**Summary of substitution energy and maximum atomic spin moment across zinc-doped crystals**

Entries: 10 zinc-doped crystals. Columns: substitution energy and maximum atomic spin moment, as calculated with PBEsol in Quantum ESPRESSO 7.5.

<table>
<tr><th>crystal</th><th>crystal structure</th><th>defect</th><th>substitution energy (eV)</th><th>max. spin moment of an atom (μB)</th></tr>
<tr><td>Mg3MnNi2</td><td>Fd-3m</td><td>Zn-doped, cell of 24 atoms</td><td>-0.4</td><td>2.9</td></tr>
<tr><td>TiCo2Sn</td><td>Heusler</td><td>Zn-doped, cell of 32 atoms</td><td>1.0</td><td>1.1</td></tr>
<tr><td>MgFe2O4</td><td>I4_1/amd</td><td>Zn-doped, cell of 28 atoms</td><td>2.4</td><td>3.6</td></tr>
<tr><td>MgGa2O4</td><td>Imma</td><td>Zn-doped, cell of 28 atoms</td><td>3.0</td><td>0.1</td></tr>
<tr><td>AlGaO3</td><td>R-3</td><td>Zn-doped, cell of 40 atoms</td><td>3.1</td><td>0.1</td></tr>
<tr><td>LiAl4Cu3O8</td><td>C2</td><td>Zn-doped, cell of 32 atoms</td><td>4.0</td><td>0.3</td></tr>
<tr><td>AlN</td><td>wurtzite</td><td>Zn-doped, cell of 48 atoms</td><td>4.6</td><td>0.2</td></tr>
<tr><td>GePbB2O6</td><td>R-3</td><td>Zn-doped, cell of 40 atoms</td><td>5.2</td><td>0.1</td></tr>
<tr><td>ScAlO3</td><td>R32</td><td>Zn-doped, cell of 40 atoms</td><td>5.8</td><td>0.1</td></tr>
<tr><td>Al2O3</td><td>R-3c</td><td>Zn-doped, cell of 40 atoms</td><td>6.2</td><td>0.1</td></tr>
</table>

Crystals with a higher substitution energy mostly have a smaller maximum atomic spin moment. Zn-doped AlN and Zn-doped MgGa2O4 run against this: Zn-doped AlN has the higher substitution energy (4.6 eV against 3.0 eV), yet its maximum atomic spin moment is larger, 0.2 μB against 0.1 μB. Neutral defects only, with the pure elements as the source and sink of atoms.